Longitudinal speed of sound, shear modulus, bulk modulus and mean nearest-neighbour distance across crystals that contain lanthanum

The table we put together listed the longitudinal speed of sound, shear modulus, bulk modulus and mean nearest-neighbour distance of 11 crystals that contain lanthanum, all calculated with PET-OMat-S in UPET.

```
crystal,structure,longitudinal speed of sound (km/s),shear modulus (GPa),bulk modulus (GPa),mean nearest-neighbour distance (Å)
La2TiFeO6,Fm-3m,6.17,74.6,151.55,2.107
LaCu2Pt3,Cmmm,4.00,54.2,141.32,2.692
SrLaFe2O5,P4/mmm,5.65,49.7,114.42,2.146
LaCoNiGe2,P4/nmm,4.54,41.4,102.91,2.549
La2Pt2SiGe,Pmm2,3.73,22.6,98.93,2.709
LaCdIr,P-62m,3.49,29.1,88.76,2.938
La2ScAlO6,Pm,5.47,40.5,88.75,2.002
LaCd2Ge2,P-3m1,3.46,18.1,55.50,2.830
Li2La2Si2Sn,Cmc2_1,4.64,36.6,55.26,2.787
LaSc7,P-6m2,4.61,22.6,46.55,3.279
La3MnBr3,Pm-3m,3.57,20.2,40.66,3.034
```

We saw bulk modulus follow shear modulus in the main, so that a higher shear modulus usually went with a higher bulk modulus. Li2La2Si2Sn and La2Pt2SiGe were among the cases that broke the trend. With 36.6 GPa, Li2La2Si2Sn had a shear modulus that was higher than the 22.6 GPa of La2Pt2SiGe, and still its bulk modulus of 55.26 GPa was lower than the 98.93 GPa of La2Pt2SiGe. For shear modulus, the range ran from 18.1 GPa for LaCd2Ge2 up to 74.6 GPa for La2TiFeO6. The 3 crystals that contain oxygen had a mean shear modulus of 54.9 GPa, compared with 30.6 GPa for the others.